This section collects maximum zone-centre phonon frequency without LO shift and lattice parameter a for 8 crystals of space group I4mm that contain oxygen. The values are results of CHGNet 0.3.0 calculations carried out with the chgnet package.

| crystal | max. phonon at Γ, no LO shift (cm⁻¹) | a (Å) |
|---|---|---|
| SrVInO4 | 462.96 | 3.839 |
| HfMoPb3O7 | 560.57 | 4.133 |
| SrMnInO4 | 590.01 | 3.915 |
| Sr3HfSnO7 | 674.95 | 4.132 |
| LaMgScO4 | 767.71 | 3.846 |
| WPbO5 | 932.60 | 5.513 |
| HfWO5 | 1001.30 | 5.406 |
| WGeO5 | 1036.74 | 5.172 |

The maximum zone-centre phonon frequency without LO shift ranges from 462.96 cm⁻¹ for SrVInO4 to 1036.74 cm⁻¹ for WGeO5. When the crystals are compared pairwise, the one with the larger lattice parameter a mostly has the higher maximum zone-centre phonon frequency without LO shift too. Not every pair follows the rule. For HfMoPb3O7 the lattice parameter a is 4.133 Å and for LaMgScO4 it is 3.846 Å, yet the maximum zone-centre phonon frequency without LO shift of HfMoPb3O7 (560.57 cm⁻¹) is lower than that of LaMgScO4 (767.71 cm⁻¹). The 3 crystals that contain tungsten have a mean maximum zone-centre phonon frequency without LO shift of 990.21 cm⁻¹, the others one of 611.24 cm⁻¹. SrVInO4 and LaMgScO4 have nearly the same lattice parameter a (3.839 Å and 3.846 Å), but their maximum zone-centre phonon frequency without LO shift differs clearly: 462.96 cm⁻¹ against 767.71 cm⁻¹.